For 9 crystals of two elements, we calculated the volume per atom, shear modulus and longitudinal speed of sound with MEAM in LAMMPS, and the results are listed in the table.

| crystal | volume per atom (Å³) | shear modulus (GPa) | longitudinal speed of sound (km/s) |
|---|---|---|---|
| YMg (CsCl type) | 26.6 | 22.3 | 4.6 |
| MgAl7 (P-6m2) | 17.4 | 27.9 | 6.5 |
| AlPt (R-3m) | 14.7 | 46.6 | 4.7 |
| Si7C (P-43m) | 17.6 | 65.9 | 8.9 |
| Ni3Pt5 (Cmm2) | 13.6 | 68.2 | 4.4 |
| AlNi (P4/mmm) | 11.9 | 72.3 | 6.5 |
| Ni2Pd (I4/mmm) | 12.4 | 73.7 | 5.3 |
| AlPt (P2_13) | 14.5 | 74.0 | 5.0 |
| CoPt (Pmma) | 13.5 | 75.8 | 4.6 |

In most cases, going to a crystal with a larger volume per atom brings a lower shear modulus. AlPt (P2_13) and AlNi run against this: AlPt (P2_13) has the larger volume per atom (14.5 Å³ against 11.9 Å³), yet its shear modulus is higher (74.0 GPa against 72.3 GPa).